# Calculated defect formation energy and density of states near the Fermi level for point defects in crystals that contain boron

This table records the defect formation energy and density of states near the Fermi level obtained for 10 point defects in crystals that contain boron. All values were calculated with PBE in GPAW.

\begin{tabular}{lrrrr}
\hline
crystal & crystal structure & defect & defect formation energy (eV) & DOS within 0.4 eV of the Fermi level (states/eV per atom) \\
\hline
ZrWBC & R3m & Zr vacancy, cell of 27 atoms & 5.7 & 0.35 \\
Mg3FeB8 & Cmmm & Mg vacancy (site 2 of 2), cell of 23 atoms & 2.0 & 0.34 \\
LaB6 & Pm-3m & H interstitial, cell of 29 atoms & 1.4 & 0.13 \\
NiB & Cmcm & Ni vacancy, cell of 23 atoms & 1.2 & 0.34 \\
Zn3BN3 & P4/mmm & N vacancy (6-fold site), cell of 27 atoms & 1.2 & 0.10 \\
In2BAs3 & P3m1 & In interstitial, +3\% biaxial strain in the (0001) plane, cell of 25 atoms & 1.0 & 0.18 \\
ZnRuB4 & Pmm2 & B vacancy (site 2 of 2), cell of 23 atoms & 0.7 & 0.36 \\
AlFe2B2 & Cmmm & Fe-on-Al antisite, cell of 25 atoms & 0.6 & 0.51 \\
TaWB2 & R-3m & B vacancy, cell of 27 atoms & 0.3 & 0.28 \\
B2TeS2 & – & B-on-Te antisite, sheet, cell of 35 atoms & -0.9 & 0.28 \\
\hline
\end{tabular}

The density of states near the Fermi level showed no clear dependence on defect formation energy across the table. At 0.51 states/eV per atom, the Fe-on-Al antisite in AlFe2B2 showed the highest density of states near the Fermi level of the table. The N vacancy in Zn3BN3 showed the lowest density of states near the Fermi level, at 0.10 states/eV per atom.

The pure elements served as the reservoir for exchanged atoms, and the defects were neutral.